The lattice parameter a, lattice parameter b and density shown here for 7 crystals of space group Pmmn were not measured but calculated, with vdW-DF-cx as implemented in SIESTA.

```
crystal	a (Å)	b (Å)	density (g/cm³)
InBrO	3.6682	4.1141	5.28
CoSBr	3.3822	4.3863	4.88
NiSBr	3.3593	4.6521	4.96
CrSBr	3.5000	4.6948	4.23
NbNi3	4.2045	5.0709	9.31
GaSBr	3.5495	5.1156	4.48
LuSBr	3.8943	5.2661	5.93
```

A tendency was apparent for the lattice parameter a to be larger in crystals whose density was higher. This did not hold for NiSBr and CrSBr. The density of NiSBr, 4.96 g/cm³, exceeded that of CrSBr, 4.23 g/cm³, but the lattice parameter a of NiSBr was smaller, at 3.3593 Å against 3.5000 Å. The highest density in the table was found for NbNi3 (9.31 g/cm³), the lowest for CrSBr (4.23 g/cm³).